### Calculated distance to the site's neighbours and change in volume per atom of point defects in crystals that contain germanium

Here we turn to 17 point defects in crystals that contain germanium, whose distance to the site's neighbours and change in volume per atom were calculated with PBEsol. All calculations were made in the unnamed plane-wave code, and the table below sets out the results.

```
crystal     crystal structure                      defect  mean distance to neighbours (Å)  change in volume (%)
W5Si6Ge4                   Cm  As-doped, cell of 30 atoms                            2.668                 0.217
SiGe3Sn2N8                 Cm  In-doped, cell of 28 atoms                            2.171                 2.801
CdGeP2                  I-42d  Pb-doped, cell of 40 atoms                            2.777                 1.773
ZnCu2GeS4              Pmn2_1                    12.5% Ga                            2.313                 0.596
NiPdSiGe                   Pm  Al-doped, cell of 32 atoms                            2.569                -0.248
Si3Ge2SnC2               P3m1  Al-doped, cell of 32 atoms                            2.278                 0.249
Ni3IrSi3Ge                 Pm  Al-doped, cell of 32 atoms                            2.535                 0.337
CdGeAs2                 I-42d   B-doped, cell of 32 atoms                            2.108                -3.438
Ge2Sn                    P3m1   B-doped, cell of 24 atoms                            2.196                -4.028
Pt2Ge                   P-62m                    8.33% Pd                            2.715                -0.412
Ni2Ge                P6_3/mmc  Au-doped, cell of 36 atoms                            2.669                 2.057
Al2Co3GeO8               Imm2  Fe-doped, cell of 28 atoms                            2.051                 0.875
ZnCu2GeTe4                I-4  Ga-doped, cell of 40 atoms                            2.630                -0.568
SiGe9                     R3m   P-doped, cell of 40 atoms                            2.444                 0.578
Ru4Si3Ge                   R3  Bi-doped, cell of 32 atoms                            2.850                 3.174
Mo3Si5Ge                 Fmm2  Sb-doped, cell of 27 atoms                            2.706                 2.730
Si2GeN4                    Pm  Al-doped, cell of 42 atoms                            1.851                 1.102
```

In this set of crystals, knowing the change in volume per atom tells us little about the distance to the site's neighbours. The two show no clear connection. The largest distance to the site's neighbours in the table belongs to Bi-doped Ru4Si3Ge (2.850 Å), the smallest to Al-doped Si2GeN4 (1.851 Å). Among the 3 crystals that contain tin, the mean distance to the site's neighbours is 2.215 Å. The remaining crystals have a mean of 2.492 Å.